We ran LDA calculations in FLEUR MaX-R8.1 for 8 crystals that contain platinum. The table shows the resulting density of states near the Fermi level and Fermi velocity. Before the calculations, the structures were relaxed with PBE+D3(BJ). The column with mean atomic mass needs no calculation. The formula fixes it.

| crystal | structure | DOS within 0.2 eV of the Fermi level (states/eV per atom) | mean atomic mass (u) | mean Fermi velocity (×10⁵ m/s) |
|---|---|---|---|---|
| PtAs2 | P-3m1 | 0.417 | 115 | 10.4 |
| NiPtTe2 | R3m | 0.521 | 127 | 7.0 |
| PtTeSe | P3m1 | 0.338 | 134 | 5.4 |
| PtSn2 | P-3m1 | 0.454 | 144 | 9.5 |
| PtSb2 | P-3m1 | 0.514 | 146 | 10.0 |
| PtTe | R-3m | 0.484 | 161 | 8.2 |
| PtPb2 | P-3m1 | 0.460 | 203 | 9.6 |
| PtBi2 | I4/mmm | 0.441 | 204 | 7.7 |

NiPtTe2 has the highest density of states near the Fermi level, at 0.521 states/eV per atom. PtTeSe has the lowest density of states near the Fermi level, at 0.338 states/eV per atom. The density of states near the Fermi level and the mean atomic mass show no clear relation in this table. Compare PtSn2 and PtPb2. Their density of states near the Fermi level is almost the same, 0.454 states/eV per atom and 0.460 states/eV per atom, but the mean atomic mass differs: 144 u against 203 u.